## Computed elastic constant C11, elastic constant C13 and mean nearest-neighbour distance for crystals that contain cerium

Calculations with MACE-MPA-0 in MACE were carried out for 11 crystals that contain cerium. The resulting elastic constant C11, elastic constant C13 and mean nearest-neighbour distance are summarized in the table.

```
crystal              C11 (GPa)  C13 (GPa)  mean nearest-neighbour distance (Å)
Ce2AlBiO6 (P4/mmm)       225.3         75                                 2.13
CeTi2Si2Sb (P4mm)        104.5         34                                 2.74
LaCeCu2Sn2 (P-3m1)       138.7         46                                 2.87
CeTiSO2 (P4/mmm)         274.7         78                                 2.21
CeCu2BiSe2O2 (P4mm)      129.2         44                                 2.43
CeY2H9 (P-3m1)           209.3         28                                 2.22
CeTiS2 (R-3m)            117.0         73                                 2.59
LaCeTeO2 (I4mm)          135.6         35                                 2.60
Ce2CuS4 (I4/mmm)         149.1         40                                 2.52
CeGaNi2As (I4mm)         147.0         81                                 2.53
CeCo2SiGe (I4mm)         194.4         91                                 2.46
```

The largest mean nearest-neighbour distance in the table is found for LaCeCu2Sn2 (2.87 Å), and the smallest mean nearest-neighbour distance for Ce2AlBiO6 (2.13 Å). Across the table, a larger mean nearest-neighbour distance mostly coincides with a lower elastic constant C11. One deviation is seen for LaCeCu2Sn2 compared with CeTiS2: the mean nearest-neighbour distance is larger for LaCeCu2Sn2 (2.87 Å) than for CeTiS2 (2.59 Å), whereas the elastic constant C11 of LaCeCu2Sn2 (138.7 GPa) is higher than that of CeTiS2 (117.0 GPa).